This table reports calculated density of states near the Fermi level, volume per atom and net spin moment per atom for 14 crystals of three elements. All values come from vdW-DF-cx calculations performed in VASP.

```
crystal,structure,DOS within 0.2 eV of the Fermi level (states/eV per atom),volume per atom (Å³),net moment per atom (μB)
BaMn2Pb2,I4/mmm,0.409,26.186,0.00
BaMn2In2,I4/mmm,1.100,25.020,0.00
BaMn2Sn2,I4/mmm,0.409,24.512,0.00
CrAgTe2,P-3m1,0.290,23.085,0.77
CrAuTe2,P-3m1,0.368,22.865,0.79
CrCuTe2,P-3m1,0.309,20.802,0.78
Fe2Ni3Au3,P-4m2,1.189,13.388,1.00
Fe2Ni3Pt3,P-4m2,0.911,12.690,1.17
Co2WSi,Heusler,1.400,11.886,0.19
MgCu3O4,P-43m,0.934,11.471,0.26
VCo2Si,Heusler,1.230,11.042,0.63
CrCo2Si,Heusler,0.581,10.848,1.00
MnCo2Si,Heusler,0.305,10.815,1.25
Fe2Co3Ni3,P-4m2,0.755,10.619,1.46
```

For most pairs of crystals in the table, the one with the larger net spin moment per atom has the smaller volume per atom. An exception is CrAuTe2. Its net spin moment per atom (0.79 μB) is larger than that of Co2WSi (0.19 μB), yet its volume per atom, 22.865 Å³, is larger than the 11.886 Å³ of Co2WSi. The mean net spin moment per atom is 0.00 μB for the 3 entries that contain barium and 0.85 μB for all other entries.